Table of density, mean nearest-neighbour distance and density of states near the Fermi level for crystals of space group R3 that contain silicon

Calculated values of density, mean nearest-neighbour distance and density of states near the Fermi level for 6 crystals of space group R3 that contain silicon follow. Method: LDA, program: CP2K 2026.2.

| crystal | density (g/cm³) | mean nearest-neighbour distance (Å) | DOS within 0.2 eV of the Fermi level (states/eV per atom) |
|---|---|---|---|
| Si7C | 2.84 | 2.06 | 0.12 |
| SiGe7 | 5.72 | 2.42 | 0.15 |
| CoNi3Si4 | 6.79 | 2.31 | 0.27 |
| Co3NiSi4 | 6.95 | 2.29 | 0.38 |
| Co3MoSi3Ge | 7.56 | 2.30 | 0.72 |
| Si7Ge | 3.15 | 2.34 | 0.11 |

Co3MoSi3Ge has the highest density in the table, 7.56 g/cm³, and Si7C the lowest, 2.84 g/cm³. A higher density tends to go with a higher density of states near the Fermi level in this set. Counterexample: Si7Ge, density 3.15 g/cm³, density of states near the Fermi level 0.11 states/eV per atom, against Si7C, density 2.84 g/cm³, density of states near the Fermi level 0.12 states/eV per atom. The density is higher for Si7Ge, the density of states near the Fermi level lower. For the remaining entries the mean density is 3.90 g/cm³, against 7.10 g/cm³ for the 3 that contain cobalt.